The table below lists minimum optical phonon frequency, Grüneisen parameter and heat capacity at 300 K for 7 crystals that contain indium, all calculated with PBEsol in VASP.

```
crystal   structure  min. optical phonon at Γ (cm⁻¹)  Grüneisen parameter at 300 K  isobaric heat capacity at 300 K (J/(K·mol of atoms))
YScInN3        P3m1                           105.02                           1.9                                                  20.7
InO          I4/mmm                           131.20                           1.0                                                  21.1
In3BP4        P-43m                            69.76                           0.7                                                  21.5
AlInP2          R3m                            75.26                           0.6                                                  21.8
Li2InPd       F-43m                           144.26                           1.5                                                  23.2
ZnIn2Se4        I-4                            65.75                           0.6                                                  24.0
TaInNi2     Heusler                           141.35                           2.4                                                  24.9
```

Crystals with a larger Grüneisen parameter tend to have a higher minimum optical phonon frequency as well. YScInN3 runs against this tendency: its Grüneisen parameter of 1.9 is larger than that of InO (1.0), yet its minimum optical phonon frequency, 105.02 cm⁻¹, is lower than the 131.20 cm⁻¹ of InO. The minimum optical phonon frequency ranges from 65.75 cm⁻¹ for ZnIn2Se4 to 144.26 cm⁻¹ for Li2InPd.